For 8 films that contain oxygen, we compute the mean nearest-neighbour distance, band gap and ionisation energy with vdW-DF-cx, using SIESTA 5.4.2, and collect the results in the table below.

| crystal | crystal structure | film | mean nearest-neighbour distance (Å) | band gap (eV) | ionisation energy (eV) |
|---|---|---|---|---|---|
| GeO2(100) | P4_32_12 | 7.5 Å | 1.774 | 1.98 | 7.23 |
| KCaCO3F(11-20) | P-6m2 | 7.7 Å | 1.783 | 4.21 | 5.66 |
| TiO2(100) | C2/m | 17.6 Å | 1.852 | 2.75 | 7.46 |
| ZnWO4(010) | P2/c | 11.6 Å | 1.873 | 3.00 | 7.24 |
| InCuO2(11-20) | R3m | 3.5 Å | 1.965 | 0.64 | 5.13 |
| SnO2(001) | rutile | 8.0 Å | 2.044 | 0.26 | 6.42 |
| MgO(001) | rock salt | 10.5 Å | 2.124 | 3.84 | 5.05 |
| Ba2SnO4(001) | I4/mmm | 19.9 Å | 2.262 | 2.32 | 3.52 |

As a rule, the table shows a smaller mean nearest-neighbour distance for crystals whose ionisation energy is higher. The trend breaks for TiO2(100) and GeO2(100). Although the ionisation energy of TiO2(100) is higher (7.46 eV, compared with 7.23 eV for GeO2(100)), the mean nearest-neighbour distance of TiO2(100) is larger (1.852 Å, compared with 1.774 Å). The same happens with ZnWO4(010) and KCaCO3F(11-20). ZnWO4(010) has the higher ionisation energy, at 7.24 eV compared with 5.66 eV for KCaCO3F(11-20), but its mean nearest-neighbour distance is larger, at 1.873 Å against 1.783 Å. The highest ionisation energy we find is that of TiO2(100), 7.46 eV, and the lowest ionisation energy is that of Ba2SnO4(001), 3.52 eV.